Computed work function and maximum atomic spin moment for films that contain iron

The table below lists the work function and maximum atomic spin moment of 11 films that contain iron. I calculated all values with PBE in SIESTA. The structures used here had already been relaxed with PBEsol.

| crystal | crystal structure | film | work function (eV) | max. spin moment of an atom (μB) |
|---|---|---|---|---|
| Fe3Pd(110) | Fm-3m | 8.3 Å | 4.46 | 3.00 |
| FeNi(101) | P4/mmm | 10.1 Å | 4.75 | 2.85 |
| Fe2CoNiB2(110) | Fmm2 | 3.6 Å | 4.23 | 2.64 |
| FePt(101) | P4/mmm | 17.5 Å | 4.94 | 3.06 |
| Fe2NiSi(110) | F-43m | 3.9 Å | 4.59 | 2.92 |
| AlFeCo2(010) | – | 8 Å, Al at the surface | 4.51 | 2.41 |
| FeMoSi2(100) | P2_1 | 9.3 Å | 3.65 | 1.75 |
| FeGe2(101) | I4/mcm | 5.6 Å | 4.25 | 1.76 |
| FeCo(110) | CsCl type | 6.0 Å | 4.66 | 2.90 |
| Fe2Ni(10-11) | CdI2 type | 4.0 Å | 4.58 | 2.80 |
| Fe2C(001) | Pnnm | 4.2 Å | 4.24 | 2.31 |

I find the largest maximum atomic spin moment for FePt(101) (3.06 μB) and the smallest for FeMoSi2(100) (1.75 μB). In most cases, the crystal with the larger maximum atomic spin moment also has the larger work function. Not every pair follows this. For Fe3Pd(110) the maximum atomic spin moment is 3.00 μB and for FeNi(101) it is 2.85 μB, so Fe3Pd(110) has the larger maximum atomic spin moment, yet the work function of Fe3Pd(110), 4.46 eV, is smaller than that of FeNi(101), 4.75 eV.